**Crystals that contain copper and their mean nearest-neighbour distance and density**

We look at the mean nearest-neighbour distance and density of 14 crystals that contain copper. The numbers are calculated, not measured. The method is PBE, and the program is CP2K. Mean atomic mass needs no calculation of the crystal. The formula fixes it.

| crystal | structure | mean nearest-neighbour distance (Å) | density (g/cm³) | mean atomic mass (u) |
|---|---|---|---|---|
| LiCuO | Cmme | 1.8438 | 3.7 | 28.8 |
| CaZrCuO4 | I4mm | 2.0563 | 5.1 | 37.0 |
| CuSeS | Pmn2_1 | 2.3014 | 5.2 | 58.2 |
| GaCuO2 | P3m1 | 1.9335 | 5.4 | 41.3 |
| Al4CuAu | Cccm | 2.6162 | 6.3 | 61.4 |
| Al4NiCu2Ru | Cmmm | 2.5513 | 6.3 | 49.3 |
| Al4CuIr | I422 | 2.5710 | 6.5 | 60.6 |
| Ti2CoCu | Pm | 2.5598 | 6.6 | 54.6 |
| MnAlCoCu | P4mm | 2.5165 | 6.7 | 51.1 |
| Cu7AuO4 | P2/m | 1.8889 | 7.0 | 58.8 |
| LuCu2Si2 | I4/mmm | 2.4814 | 7.7 | 71.6 |
| InCuW2O8 | C2/c | 1.8990 | 7.7 | 56.2 |
| Hf4Al6CuAu | C2/m | 2.7259 | 9.2 | 94.7 |
| CuPtIrRu | P4mm | 2.6636 | 16.3 | 138.0 |

The mean nearest-neighbour distance is largest for Hf4Al6CuAu (2.7259 Å). It is smallest for LiCuO (1.8438 Å). A higher mean atomic mass usually means a larger mean nearest-neighbour distance in this table. The link is a tendency, not an exact one. An exception appears with Cu7AuO4 and Al4NiCu2Ru. Of the two, Cu7AuO4 has the higher mean atomic mass: 58.8 u versus 49.3 u. Its mean nearest-neighbour distance, however, is smaller: 1.8889 Å versus 2.5513 Å.

A caution applies here. The calculations say nothing about whether each crystal can be made. Some are known only on paper.